Table 1 gives calculated values of volumes per atom for 9 crystals that contain caesium. The calculations used PBE and were run in the unnamed plane-wave code. Mean atomic masses are fixed by the composition. They do not depend on the calculations.

```
crystal	structure	mean atomic mass (u)	volume per atom (Å³)
Cs4Zn	I422	119	86.3
Cs3H	I4/mmm	100	83.5
Cs2Cd	P6_3/mmc	126	78.2
Cs3Cu	Cu3Au type	116	67.6
CsSn2	P6/mmm	123	45.6
CsBe	CsCl type	71	42.4
CsVH3	P6_3/mmc	37	18.6
CsSn2N3	P6/mmm	69	16.2
CsH4	P6/mmm	27	11.2
```

The data show a tendency for the mean atomic mass and the volume per atom to move together. A crystal with a higher mean atomic mass mostly has a larger volume per atom. A counterexample is found in CsSn2 and Cs3H. With 123 u against 100 u, CsSn2 has the higher mean atomic mass. With 45.6 Å³ against 83.5 Å³, its volume per atom is still smaller than that of Cs3H.

Another exception involves Cs2Cd and Cs4Zn. Here Cs2Cd has a higher mean atomic mass, 126 u versus 119 u. Its volume per atom of 78.2 Å³ is still smaller than the 86.3 Å³ of Cs4Zn. Cs4Zn shows the largest volume per atom in the table, with 86.3 Å³. CsH4 lies at the other end, with 11.2 Å³.